## Table of mean nearest-neighbour distance and electron affinity for single layers

This table lists the mean nearest-neighbour distance and electron affinity of 11 single layers, calculated with PBE+D3(BJ) in CP2K.

| crystal | mean nearest-neighbour distance (Å) | electron affinity (eV) |
|---|---|---|
| Sn3Se2S4 | 2.63 | 5.297 |
| Ge3SnC4 | 1.90 | 2.707 |
| BP | 1.85 | 4.423 |
| CaHgCl4 | 2.73 | 5.296 |
| AlCuI4 | 2.77 | 4.246 |
| BN | 1.45 | 1.270 |
| BAs | 1.95 | 4.249 |
| CaCdCl4 | 2.68 | 4.120 |
| SbI3 | 3.07 | 3.798 |
| HgI2 | 2.86 | 4.276 |
| GaP | 2.26 | 4.151 |

Among these, Sn3Se2S4 has the largest electron affinity (5.297 eV) and BN has the smallest electron affinity (1.270 eV). In this table, the mean nearest-neighbour distance and the electron affinity don't seem to be related in any clear way.